The maximum atomic spin moments shown for these 14 crystals that contain tin are calculated values, obtained with r2SCAN in VASP. These calculations start from structures that had already been relaxed with PBE+U. Mean atomic masses are fixed by the formula alone and are not outputs of the calculations.

| crystal | max. spin moment of an atom (μB) | mean atomic mass (u) |
|---|---|---|
| K2Mn2Sn2O7 (P-31m) | 4.52 | 41 |
| VMn3Sn2O8 (C2/m) | 4.52 | 42 |
| Ba2MnSn2O7 (P-42_1m) | 4.46 | 57 |
| Rb2MnSnO3 (Pnma) | 4.34 | 56 |
| FeSn3O2F10 (C2/m) | 4.23 | 40 |
| Li2Mn3SnO8 (Cc) | 3.71 | 30 |
| CsMnSnO4 (Pna2_1) | 3.62 | 53 |
| Co2SnPO7 (Cm) | 2.91 | 35 |
| La3Cr5SnO14 (P321) | 2.85 | 44 |
| ZnCoSnO4 (Imma) | 2.67 | 44 |
| Sr2CoSn2O7 (P-42_1m) | 2.63 | 49 |
| K2Ni3SnF12 (R-3m) | 1.76 | 33 |
| NiSnO3 (R-3) | 1.69 | 45 |
| Sr3VSn2O9 (C2/c) | 0.98 | 46 |

No clear link between mean atomic mass and maximum atomic spin moment emerges from these rows. Among the 6 crystals that contain manganese, the mean maximum atomic spin moment is 4.20 μB, compared with 2.46 μB among the others.